### Exercise on crystals of space group P-1: effective electron mass, formation energy and band gap

For this exercise we calculated the effective electron mass, formation energy and band gap of 10 crystals of space group P-1 with PBEsol, using VASP, and collected the results in the table. The column with the mean atomic mass comes straight from the formula, not from the calculations.

```
crystal      electron mass (mₑ)  mean atomic mass (u)  formation energy (eV/atom)  band gap (eV)
La4ScIn3O12               0.531                  56.9                       −2.87          3.446
ZrHfGe2O8                 0.466                  45.2                       −2.60          2.588
ScV2GaO8                  2.361                  28.7                       −2.55          1.949
HfTiSn2O8                 0.996                  49.3                       −2.54          2.030
NaV4SbO12                 3.612                  30.0                       −2.24          1.391
Ga8GeSnO16                0.255                  38.7                       −1.92          2.159
MgSn3O4                   0.456                  55.6                       −1.61          0.972
YSc2In2N5                 0.445                  47.8                       −1.11          1.399
CsKTl2O2                  0.412                 102.1                       −0.99          1.251
Cs2SiTe4                  0.680                 114.9                       −0.59          1.194
```

The formation energy ranges from −2.87 eV/atom for La4ScIn3O12 to −0.59 eV/atom for Cs2SiTe4. In most cases, the crystal with the larger band gap has the lower formation energy. The tendency does not hold for Ga8GeSnO16 and ScV2GaO8. The band gap of Ga8GeSnO16 is larger, 2.159 eV against 1.949 eV, but its formation energy, −1.92 eV/atom, is higher than that of ScV2GaO8, −2.55 eV/atom. With a band gap of 1.391 eV and 1.399 eV, NaV4SbO12 and YSc2In2N5 are almost alike in this respect. Their formation energy is not: −2.24 eV/atom against −1.11 eV/atom.